For this report, the electron affinity, mean nearest-neighbour distance, surface energy and ionisation energy of 6 films that contain aluminium were calculated with LDA using VASP 6.6.1, and the results are collected in the following table.

| crystal | crystal structure | film | electron affinity (eV) | mean nearest-neighbour distance (Å) | surface energy (J/m²) | ionisation energy (eV) |
|---|---|---|---|---|---|---|
| LuScAlN3(010) | Imm2 | 4.5 Å | 2.8 | 2.08 | 1.131 | 3.630 |
| NaAlSi(100) | P4/nmm | 8.1 Å | 3.5 | 2.66 | 0.751 | 3.502 |
| ScAlN2(10-10) | R-3m | 4.3 Å | 3.6 | 1.92 | 3.095 | 3.736 |
| InAlN2(11-20) | P3m1 | 9.8 Å | 4.5 | 1.91 | 1.644 | 5.564 |
| AlIn2Sb2As(010) | Imm2 | 6.6 Å | 4.9 | 2.64 | 0.617 | 4.973 |
| AlInSbP(11-20) | R3m | 6.3 Å | 5.1 | 2.48 | 0.581 | 5.178 |

In most cases, the crystals with a larger electron affinity are also the ones whose ionisation energy is higher, so the two properties tend to rise together. NaAlSi(100) does not follow this trend, however: its electron affinity is larger than that of LuScAlN3(010) (3.5 eV against 2.8 eV), yet its ionisation energy, 3.502 eV, is lower than the 3.630 eV of LuScAlN3(010). The two ends of the range of ionisation energy are InAlN2(11-20), with the highest ionisation energy of 5.564 eV, and NaAlSi(100), with the lowest ionisation energy of 3.502 eV.